Density and band gap of crystals that contain selenium

The table lists the density and band gap of 13 crystals that contain selenium, as calculated with r2SCAN+D3(BJ) in the unnamed code. The mean atomic mass listed in the table is obtained from the formula alone.

```
crystal,structure,mean atomic mass (u),density (g/cm³),band gap (eV)
Tl4TeSeC2,R3m,131.01,8.477,0.0
Hg3SeS2,Imm2,124.14,7.713,0.0
BiSe2,C2/m,122.31,7.297,1.0
BiSb3Te2Se4,Cm,114.53,6.464,0.5
Te2Se,C2,111.39,5.880,0.6
TeSe,P2,103.29,5.531,0.3
WMoSe3S,P3m1,91.46,7.667,0.8
TaMo4Se10,P1,90.30,7.292,0.0
MgZnCd2TeSe3,P1,84.88,5.108,1.7
Sc2TeSe,P3m1,74.12,4.997,0.0
ZnSe,P6_222,72.18,5.923,1.3
V2Se,P4/nmm,60.29,6.478,0.0
ZnBe3Se4,P-43m,51.04,4.650,3.1
```

A higher density is in general accompanied by a higher mean atomic mass. One departure is seen for V2Se, whose density of 6.478 g/cm³ is higher than the 5.531 g/cm³ of TeSe, while its mean atomic mass of 60.29 u is lower than the 103.29 u of TeSe. The lower density of TeSe compared with V2Se, despite its heavier atoms, is explained by the greater volume per atom, 31.007 Å³ against 15.454 Å³. WMoSe3S and BiSb3Te2Se4 constitute a further case that runs counter to the tendency. The density is higher for WMoSe3S, at 7.667 g/cm³ versus 6.464 g/cm³, whereas the mean atomic mass is lower for WMoSe3S (91.46 u) than for BiSb3Te2Se4 (114.53 u). Although the atoms of BiSb3Te2Se4 are heavier on average than those of WMoSe3S, BiSb3Te2Se4 is the less dense of the two. This is because its atoms take up more room, with a volume per atom of 29.421 Å³ compared with 19.810 Å³. Values of density extend from 4.650 g/cm³, calculated for ZnBe3Se4, up to 8.477 g/cm³, calculated for Tl4TeSeC2.